The entries of the following table give the density, mean nearest-neighbour distance and formation energy of 6 crystals of space group I4/mmm that contain selenium, as computed with rev-vdW-DF2 in VASP. The column for the mean atomic mass requires no calculation, as its values are determined by the chemical formula alone.

```
crystal	density (g/cm³)	mean atomic mass (u)	mean nearest-neighbour distance (Å)	formation energy (eV/atom)
Eu2ZnSe3	6.5	101	2.9287	-1.4705
Sr3Co2Se5Cl2	4.9	71	2.6163	-1.2914
PbSe	8.1	143	3.0792	-0.5721
ZnPb2Se3	7.5	119	2.6729	-0.4586
ZnCd2Se3	6.7	88	2.7316	-0.4408
ZnSn2Se3	5.9	90	2.6547	-0.4139
```

Sorting the crystals by mean nearest-neighbour distance reveals a general tendency for the density to be higher where the mean nearest-neighbour distance is larger. Comparing Eu2ZnSe3 with ZnPb2Se3 shows a departure from the tendency: Eu2ZnSe3 has the larger mean nearest-neighbour distance (2.9287 Å versus 2.6729 Å) but the lower density (6.5 g/cm³ versus 7.5 g/cm³). The two ends of the range in mean nearest-neighbour distance are marked by PbSe, with 3.0792 Å, and by Sr3Co2Se5Cl2, with 2.6163 Å. Although the mean nearest-neighbour distance of ZnPb2Se3 (2.6729 Å) is close to that of ZnSn2Se3 (2.6547 Å), the density is 7.5 g/cm³ for the one and 5.9 g/cm³ for the other.